**Calculated work function and density of states near the Fermi level for films with (110) faces**

Below are 8 films with (110) faces. For each, work function and density of states near the Fermi level were computed with PBE+D3(BJ) in CP2K. The geometries come from an earlier relaxation with PBEsol.

| crystal | crystal structure | film | work function (eV) | DOS within 0.2 eV of the Fermi level (states/eV per atom) |
|---|---|---|---|---|
| NaLiO4(110) | P2/m | 10.2 Å | 4.8 | 0.95 |
| CuAgO4(110) | Imma | 6.1 Å | 7.0 | 0.81 |
| LuInCu2(110) | Heusler | 6.8 Å | 3.8 | 0.58 |
| LiGaAu(110) | half-Heusler | 10.6 Å | 3.5 | 0.44 |
| LiCdAg2(110) | P4/mmm | 9.1 Å | 3.7 | 0.38 |
| Mg2CdAu(110) | Heusler | 4.7 Å | 3.9 | 0.34 |
| MgAu(110) | CsCl type | 13.8 Å | 4.2 | 0.29 |
| MgCuBi(110) | half-Heusler | 11.2 Å | 4.1 | 0.21 |

The work function of CuAgO4(110) is the largest here, at 7.0 eV. That of LiGaAu(110) is the smallest, at 3.5 eV. Work function and density of states near the Fermi level show no clear relation in this table.